For 8 crystals that contain indium, the table gives the band gaps as PBEsol calculations in FLEUR MaX-R8.1 yield them. We take the geometries from an earlier relaxation with PBE. Unlike the other columns, the mean atomic mass needs no calculation, since the formula fixes it.

```
crystal           mean atomic mass (u)  band gap (eV)
Ga2InBi3 (P3m1)                  146.9          0.000
In3Au7 (C2)                      172.3          0.000
AlIn3O6 (R3)                      46.7          1.530
Y2Al5In (I4/mmm)                  53.4          0.000
InAlN2 (P4/mmm)                   42.5          1.091
Sc6InN7 (R-3m)                    34.5          0.226
YInN2 (P4/nmm)                    57.9          0.658
In4As3P (Pmm2)                    89.4          0.000
```

On the whole, the band gap falls as the mean atomic mass rises: where the mean atomic mass is higher, the band gap is mostly smaller. One exception involves AlIn3O6 and Sc6InN7. Although AlIn3O6 has the higher mean atomic mass, with 46.7 u against 34.5 u, its band gap of 1.530 eV is larger than that of Sc6InN7, 0.226 eV. The 3 crystals that contain aluminium have a mean band gap of 0.874 eV, the others one of 0.177 eV.